The table below lists 13 crystals of space group P6_3/mmc with their Grüneisen parameter, linear thermal expansion coefficient at 300 K and static permittivity. All values were calculated with PBEsol in VASP.

```
crystal	Grüneisen parameter at 300 K	linear thermal expansion at 300 K (×10⁻⁶/K)	static relative permittivity
LiNbO2	1.6	11.0	14
Li3N	1.5	26.3	13
LiO	1.5	24.4	9
NaNbO2	1.5	9.4	11
AlInO3	1.2	5.4	10
Li3P	1.1	21.2	12
GaCuO2	1.1	6.7	10
Li3As	1.1	21.9	12
ScAgO2	1.0	6.4	13
KLiTe	1.0	24.4	9
Li3Sb	0.8	17.9	12
ScAuO2	0.8	4.7	15
C	0.7	1.0	6
```

Knowing the static permittivity of a crystal here does not tell you much about its Grüneisen parameter. Of all crystals here, C comes out with the lowest static permittivity, 6. At the other end is ScAuO2, with 15.